Films that contain germanium compared by surface energy and mean nearest-neighbour distance

The table below lists the surface energy and mean nearest-neighbour distance of 9 films that contain germanium. I calculated all values with MACE-MPA-0 in MACE.

| crystal | crystal structure | film | surface energy (J/m²) | mean nearest-neighbour distance (Å) |
|---|---|---|---|---|
| GePb(110) | zinc blende | 11.4 Å | 0.414 | 2.7578 |
| SiGeO4(010) | Cmmm | 12.4 Å | 0.961 | 1.8171 |
| RhGe(001) | P2_13 | 9.7 Å | 1.173 | 2.5152 |
| TiRuGe(001) | P4/nmm | 18.2 Å | 1.184 | 2.5936 |
| Si3GeC2(100) | Imm2 | 9.7 Å | 1.286 | 1.9659 |
| TiGe2(100) | Fddd | 3.8 Å | 1.359 | 2.5875 |
| TaWSi2Ge2(010) | Amm2 | 7.0 Å | 1.483 | 2.6221 |
| VSiGe(110) | F222 | 4.1 Å | 1.569 | 2.4840 |
| Ti2Ni2SiGe(010) | P2_1/m | 5.5 Å | 2.208 | 2.3909 |

GePb(110) has the largest mean nearest-neighbour distance here (2.7578 Å), while SiGeO4(010) sits at the other end with 1.8171 Å. There is no obvious pattern connecting the surface energy with the mean nearest-neighbour distance in this set.